The table lists the volume per atom and shear modulus of 20 crystals of 5 elements, all calculated with MACE-MPA-0+D3(BJ) in MACE.

| crystal | volume per atom (Å³) | shear modulus (GPa) |
|---|---|---|
| BaSrHfTiO6 (Pmmm) | 13.36 | 102.3 |
| Ba4ZrTiSn2O12 (I4/mmm) | 14.14 | 88.2 |
| ZrHfSiGeO8 (I-4m2) | 11.45 | 87.6 |
| Ba2Zr3HfSn2O12 (Cm) | 14.97 | 67.5 |
| Sr4MgZnB4O12 (C2/m) | 11.57 | 52.0 |
| Y2BiSb3Br2O8 (I4mm) | 16.22 | 47.4 |
| HfIn4Si2GeO14 (Cm) | 13.18 | 45.6 |
| MgGa2In2CdO8 (Pm) | 12.47 | 45.4 |
| Y2Bi3SbBr2O8 (I4mm) | 16.91 | 39.8 |
| Al3Ga2InAs4P2 (P1) | 22.73 | 36.8 |
| AlIn3B2As4P2 (C2) | 21.49 | 26.9 |
| Zn3In3AsP2Te3 (Cm) | 27.47 | 22.0 |
| Al2GaIn5Sb2P6 (Pm) | 25.43 | 22.0 |
| Cs2Ag2SiGeO6 (C2) | 18.11 | 19.9 |
| Cd2Bi2BrClO4 (Pm) | 19.62 | 19.7 |
| Al3GaIn4Se4S4 (Pm) | 25.72 | 18.2 |
| Bi2Sb2Te4SeS (Cm) | 30.25 | 17.4 |
| Bi2Sb6Te6SeS5 (Pm) | 28.31 | 16.9 |
| Zn2Ag4Si2S7O (P1) | 19.43 | 14.8 |
| In3Sb3Te5SeS3 (Cm) | 27.79 | 13.1 |

In general, the volume per atom is smaller where the shear modulus is higher, though not in every case. Compare Zn3In3AsP2Te3 with Zn2Ag4Si2S7O: a higher shear modulus for Zn3In3AsP2Te3 (22.0 GPa against 14.8 GPa) comes with a larger volume per atom (27.47 Å³ against 19.43 Å³). For the volume per atom, the mean is 28.45 Å³ over the 4 crystals that contain tellurium and 17.30 Å³ over all others.